The following table summarises the density, band gap, mean nearest-neighbour distance and formation energy obtained so far for 11 crystals that contain oxygen. Every value comes from a calculation with PBE+D3(BJ), run in CP2K.

| crystal | structure | density (g/cm³) | band gap (eV) | mean nearest-neighbour distance (Å) | formation energy (eV/atom) |
|---|---|---|---|---|---|
| SiO2 | P6_422 | 2.41 | 6.26 | 1.6185 | -2.718 |
| AlHO2 | Pmn2_1 | 3.52 | 5.98 | 1.3597 | -2.347 |
| SiO2 | I4_1/amd | 3.82 | 5.90 | 1.7644 | -2.617 |
| GeO2 | Ima2 | 3.05 | 3.37 | 1.7620 | -1.460 |
| KNa2AuO2 | I4mm | 4.76 | 2.07 | 2.2099 | -1.118 |
| BaBiBrO2 | I4mm | 6.59 | 1.55 | 2.5844 | -1.967 |
| Na2In2SeO3 | Imm2 | 5.05 | 0.27 | 2.2565 | -1.306 |
| InAg7O4 | P2/m | 7.07 | 0.22 | 2.1101 | -0.081 |
| AlGaCO | Pm | 4.30 | 0.00 | 1.9230 | -0.809 |
| SrCd3O4 | Pm-3m | 7.05 | 0.00 | 2.4323 | -1.502 |
| Se3O4 | Pmmm | 3.93 | 0.00 | 1.9345 | -0.116 |

Of all the entries, BaBiBrO2 shows the largest mean nearest-neighbour distance, namely 2.5844 Å, and AlHO2 the smallest, namely 1.3597 Å. There is a general tendency for the density to be higher where the mean nearest-neighbour distance is larger, even if not every crystal follows it. This tendency does not hold everywhere. BaBiBrO2 has a larger mean nearest-neighbour distance than InAg7O4 (2.5844 Å against 2.1101 Å), yet its density of 6.59 g/cm³ is lower than the 7.07 g/cm³ of InAg7O4. Calculations of this kind do not show whether all of these crystals can actually be made, and some of them exist only on paper.